Computed band gaps of selected crystals that contain magnesium

Below are the band gaps of 7 crystals that contain magnesium. The values are results of BLYP calculations carried out with SIESTA. The crystal structures had been relaxed with LDA before these calculations. The mean atomic mass depends only on the formula and is therefore not a calculated result.

```
crystal       structure  band gap (eV)  mean atomic mass (u)
Sr2MgWO6           I4/m          3.088                  47.9
MgZnCd4S6            Pm          1.754                  61.0
MgZnCd4SeS5          Pm          1.654                  64.9
MgAg               R-3m          0.000                  66.1
MgZnCd4Se3S3         Pm          1.349                  72.7
MgZnCd4Se5S          Pm          1.154                  80.5
MgZnCd4Se6           Pm          1.125                  84.4
```

The largest band gap in the table is that of Sr2MgWO6, 3.088 eV, and the smallest is that of MgAg, 0.000 eV. For most crystals in the table, a higher mean atomic mass corresponds to a smaller band gap. MgZnCd4Se5S has a higher mean atomic mass than MgAg (80.5 u against 66.1 u), but its band gap is larger (1.154 eV against 0.000 eV). MgZnCd4SeS5 and MgAg differ little in mean atomic mass (64.9 u against 66.1 u) but clearly in band gap (1.654 eV against 0.000 eV).